What follows is a table of bulk modulus, minimum direct gap and elastic constant C33 for 6 crystals that contain oxygen, computed with VASP at the PBEsol level.

| crystal | bulk modulus (GPa) | minimum direct gap (eV) | C33 (GPa) |
|---|---|---|---|
| CaMgSi2O6 (R-3) | 133.06 | 5.260 | 217.5 |
| Li2TaSbO6 (R-3) | 155.51 | 3.418 | 287.8 |
| CaZn2O3 (I-4m2) | 116.56 | 1.475 | 117.9 |
| MgZn5O6 (R3) | 140.75 | 1.089 | 204.5 |
| CuBO2 (I-42d) | 226.53 | 0.928 | 315.3 |
| NbCuO3 (R-3c) | 229.13 | 0.399 | 277.7 |

The bulk moduli and minimum direct gaps in the table broadly move in opposite directions, so that a crystal with a higher bulk modulus usually has a smaller minimum direct gap. Set against CaZn2O3, CaMgSi2O6 breaks the pattern: with 133.06 GPa its bulk modulus is higher than the 116.56 GPa of CaZn2O3, but with 5.260 eV its minimum direct gap is larger than the 1.475 eV of CaZn2O3.